Below are PET-MAD-S 1.6 values of density and formation energy for 11 crystals that contain lead, all calculated with UPET.

```
crystal               density (g/cm³)  formation energy (eV/atom)
PbBPF10 (P-62m)                  4.12                     -2.9009
PbF2 (rutile)                    6.60                     -2.5078
Cs4SnPbCl12 (P4/mmm)             3.68                     -1.7214
Cs2Pb2Br3Cl3 (Amm2)              4.51                     -1.7100
Cs2SnPbBr3Cl3 (Pm)               4.19                     -1.6377
Cs4SnPb3I12 (Im-3m)              4.60                     -1.2899
MgPbSe2 (P3m1)                   5.02                     -0.9220
Zn3Hg2PbSe6 (Cm)                 6.61                     -0.5674
ZnPb2Te3 (I-4m2)                 5.97                     -0.3247
Si3Pb3N8 (Pm)                    7.03                      0.0461
SiPb7 (P3m1)                     7.97                      0.2844
```

Crystals with a higher density tend to have a higher formation energy as well. Compared with Cs2SnPbBr3Cl3, PbF2 has a higher density (6.60 g/cm³ versus 4.19 g/cm³) and yet a lower formation energy (-2.5078 eV/atom versus -1.6377 eV/atom). Of all entries, SiPb7 has the highest density, at 7.97 g/cm³, and Cs4SnPbCl12 the lowest density, at 3.68 g/cm³. For PbF2 and Zn3Hg2PbSe6, the density is almost the same, 6.60 g/cm³ and 6.61 g/cm³, whereas the formation energy is clearly different, -2.5078 eV/atom and -0.5674 eV/atom. A mean density of 4.25 g/cm³ holds for the 4 crystals that contain caesium, compared with 6.19 g/cm³ for the remaining ones.